Reading a table of films with (010) faces: ionisation energy, minimum direct gap and electron affinity

The table below lists the ionisation energy, minimum direct gap and electron affinity of 8 films with (010) faces, all calculated with PBEsol in CP2K. Before these calculations were made, each structure was relaxed using r2SCAN.

```
crystal             crystal structure    film  ionisation energy (eV)  minimum direct gap (eV)  electron affinity (eV)
YScN2(010)                       C2/m   9.9 Å                    3.20                      0.7                   2.608
HfGeO4(010)                      Cmmm  13.3 Å                    7.29                      1.4                   5.877
NbVO5(010)                         Cm   9.2 Å                    6.87                      1.8                   5.199
Na3In2CoO6(010)                  C2/m  14.1 Å                    3.74                      0.6                   3.208
AlGa2InP4(010)                     Cm   9.8 Å                    5.59                      1.7                   4.048
YNbO4(010)                       C2/c   5.5 Å                    7.18                      4.1                   3.123
YCN(010)                         C2/m   5.6 Å                    2.61                      0.3                   2.336
ZnCd2Hg3Te3S3(010)                 Cm  13.0 Å                    5.22                      0.5                   4.702
```

As a general tendency, where the ionisation energy is higher, the minimum direct gap is larger too. Compare HfGeO4(010) with NbVO5(010). The ionisation energy of HfGeO4(010) is higher (7.29 eV against 6.87 eV), while its minimum direct gap is smaller (1.4 eV against 1.8 eV). With ionisation energies of 7.29 eV and 7.18 eV, HfGeO4(010) and YNbO4(010) are close in ionisation energy. Their minimum direct gaps, however, are 1.4 eV and 4.1 eV respectively. If we group together the 4 crystals that contain oxygen, their minimum direct gaps average 2.0 eV. The other crystals average 0.8 eV. No crystal in the table exceeds the minimum direct gap of YNbO4(010), which is 4.1 eV, and none falls below that of YCN(010), which is 0.3 eV.